### Sheets that contain tellurium: ionisation energy, minimum direct gap and electron affinity

The table below lists the ionisation energy, minimum direct gap and electron affinity of 8 sheets that contain tellurium, all calculated with rev-vdW-DF2 in Quantum ESPRESSO 7.5.

| crystal | form | ionisation energy (eV) | minimum direct gap (eV) | electron affinity (eV) |
|---|---|---|---|---|
| MoTe2 | turned 180°, Te over a hollow | 5.1 | 1.08 | 4.038 |
| SnTe | 2 layers | 4.5 | 0.32 | 4.255 |
| GeBi2Te4 | parallel, Te over Te | 5.3 | 0.99 | 4.369 |
| Bi2Te3 | single layer | 5.6 | 1.25 | 4.579 |
| BiSb5Te9 | 2 layers | 5.0 | 0.46 | 4.594 |
| Sb4Te3Se3 | single layer | 5.2 | 0.62 | 4.933 |
| BiSbTeSe2 | single layer | 5.9 | 1.23 | 4.994 |
| Sc2Te2Se | single layer | 5.4 | 0.97 | 5.100 |

The minimum direct gap ranges from 0.32 eV for SnTe up to 1.25 eV for Bi2Te3. In most of the table, the minimum direct gap grows with the ionisation energy, so that a higher ionisation energy tends to come with a larger minimum direct gap. Sc2Te2Se and MoTe2 go against this. Although Sc2Te2Se has the higher ionisation energy of the two (5.4 eV and 5.1 eV), its minimum direct gap of 0.97 eV is smaller than the 1.08 eV of MoTe2.